## Films that contain gallium: ionisation energy, electron affinity, surface energy and minimum direct gap

Calculated with PBE in CP2K 2026.2, the ionisation energy, electron affinity, surface energy and minimum direct gap of 15 films that contain gallium are summarized in the following table.

| crystal | crystal structure | film | ionisation energy (eV) | electron affinity (eV) | surface energy (J/m²) | minimum direct gap (eV) |
|---|---|---|---|---|---|---|
| Ga4InAs5(11-20) | R3m | 4.1 Å | 5.083 | 3.5 | 0.40 | 1.77 |
| GaInBiAs(11-20) | R3m | 4.5 Å | 4.646 | 3.6 | 0.28 | 1.38 |
| Al2GaSbAs2(010) | Cm | 4.2 Å | 5.422 | 3.7 | 0.47 | 1.73 |
| GaCuS2(110) | I-42d | 3.8 Å | 5.775 | 3.7 | 0.33 | 2.08 |
| AlGaInAs3(11-20) | P3m1 | 8.3 Å | 5.069 | 3.9 | 0.50 | 1.19 |
| LiGaTe2(11-20) | R3m | 6.6 Å | 5.016 | 4.0 | 0.23 | 1.06 |
| Al2GaAs2P(11-20) | P3m1 | 7.9 Å | 5.257 | 4.0 | 0.71 | 1.49 |
| GaAs(110) | zinc blende | 18.3 Å | 4.848 | 4.2 | 0.57 | 0.60 |
| GaCuO2(11-20) | P6_3/mmc | 4.5 Å | 4.777 | 4.3 | 0.95 | 0.45 |
| GaInSbAs(11-20) | R3m | 6.6 Å | 4.763 | 4.4 | 0.45 | 0.49 |
| GaP(11-20) | R-3m | 5.8 Å | 5.006 | 4.8 | 0.85 | 0.18 |
| Ga2S3(11-20) | R-3c | 6.2 Å | 5.991 | 4.8 | 0.24 | 1.14 |
| GaAlAs2(11-20) | R3m | 6.1 Å | 5.237 | 4.9 | 0.69 | 0.52 |
| Al2Ga3P5(11-20) | R3m | 5.8 Å | 5.660 | 5.1 | 0.87 | 0.60 |
| Al2GaP3(010) | Imm2 | 5.8 Å | 5.744 | 5.1 | 1.01 | 0.70 |

A larger electron affinity mostly goes together with a smaller minimum direct gap. One departure from this trend involves Al2GaP3(010) and GaCuO2(11-20): although the electron affinity of Al2GaP3(010) is larger (5.1 eV versus 4.3 eV), its minimum direct gap, 0.70 eV, is larger than that of GaCuO2(11-20), 0.45 eV. The minimum direct gap ranges from 0.18 eV for GaP(11-20) to 2.08 eV for GaCuS2(110).